# Minimum direct gap, ionisation energy and electron affinity of films that contain germanium

The table below gives the calculated minimum direct gap, ionisation energy and electron affinity of 7 films that contain germanium, obtained with RPBE in GPAW. All structures were relaxed with PBEsol before these calculations.

| crystal | crystal structure | film | minimum direct gap (eV) | ionisation energy (eV) | electron affinity (eV) |
|---|---|---|---|---|---|
| Li2GeO3(110) | Cmc2_1 | 4.8 Å | 3.4 | 5.41 | 2.03 |
| Si2GeSn(11-20) | P3m1 | 8.1 Å, H-capped | 1.9 | 4.69 | 3.27 |
| SnGeSiC(11-20) | P3m1 | 3.7 Å | 0.8 | 4.69 | 3.90 |
| Si5Ge2C3(100) | C2 | 11.4 Å | 0.5 | 4.35 | 4.03 |
| GeO2(001) | Pbcn | 9.6 Å | 2.5 | 7.39 | 4.96 |
| TiGeO4(010) | Cmmm | 12.9 Å | 1.4 | 7.62 | 6.17 |
| GeSnO4(100) | Cmmm | 6.5 Å | 1.2 | 7.89 | 6.70 |

The electron affinity ranges from 2.03 eV for Li2GeO3(110) to 6.70 eV for GeSnO4(100). On the whole, the ionisation energy is higher where the electron affinity is larger. Not every pair fits. Si5Ge2C3(100) has an electron affinity of 4.03 eV and Li2GeO3(110) one of 2.03 eV, yet the ionisation energy of Si5Ge2C3(100) (4.35 eV) is lower than that of Li2GeO3(110) (5.41 eV).